We look at the lattice parameter a and density of states near the Fermi level of 6 crystals of space group P6/mmm that contain lanthanum. The numbers are calculated, not measured. The method is PBE, and the program is Quantum ESPRESSO.

| crystal | a (Å) | DOS within 0.2 eV of the Fermi level (states/eV per atom) |
|---|---|---|
| LaNi5 | 5.002 | 1.0 |
| LaHg2 | 5.086 | 0.8 |
| Li2La | 5.273 | 1.0 |
| LaPd5 | 5.387 | 0.9 |
| LaPt5 | 5.443 | 0.7 |
| LaAg3B2 | 5.922 | 0.5 |

Look at the lattice parameter a and the density of states near the Fermi level side by side. Where the lattice parameter a is larger, the density of states near the Fermi level is mostly lower. Li2La and LaHg2 do not fit the tendency. Li2La has a larger lattice parameter a (5.273 Å, against 5.086 Å for LaHg2). Its density of states near the Fermi level is higher all the same (1.0 states/eV per atom, against 0.8 states/eV per atom). The range of the lattice parameter a runs from 5.002 Å for LaNi5 to 5.922 Å for LaAg3B2.